Table: densities of states near the Fermi level of crystals of four elements

Below are 12 crystals of four elements. Their densities of states near the Fermi level come from calculations with RPBE, run in VASP. The atomic positions and cell shapes had already been relaxed with PBEsol. The present calculations start from those structures. Keep in mind that the mean atomic mass is fixed by the formula. It is not an outcome of the calculations.

```
crystal	structure	mean atomic mass (u)	DOS within 0.2 eV of the Fermi level (states/eV per atom)
Ti4FeCoIr2	R-3m	86.3	0.616
AlB3Sb2N2	R3m	41.4	0.105
Ti4FeNiIr2	R-3m	86.3	0.792
TiTlCuN2	P-4m2	68.8	0.202
KVTl2F6	Fm-3m	61.3	0.750
Hf2TiTaSi4	Pmmm	87.3	0.528
CaHfAg2Sn4	P4/mmm	113.6	0.413
FeCo2NiB2	Cm	42.3	1.028
Ti3Co3SiGe2	P-6	54.9	0.774
AlGaAsN	P3m1	46.4	0.136
TiTaWC3	I4mm	74.8	0.305
Zr2Ni2Si3Ge	Pm	57.1	0.557
```

The mean atomic mass does not follow the density of states near the Fermi level in any obvious way. Neither one rises or falls with the other across the table. The 3 crystals that contain nitrogen have a mean density of states near the Fermi level of 0.148 states/eV per atom. For the rest, the mean is 0.640 states/eV per atom.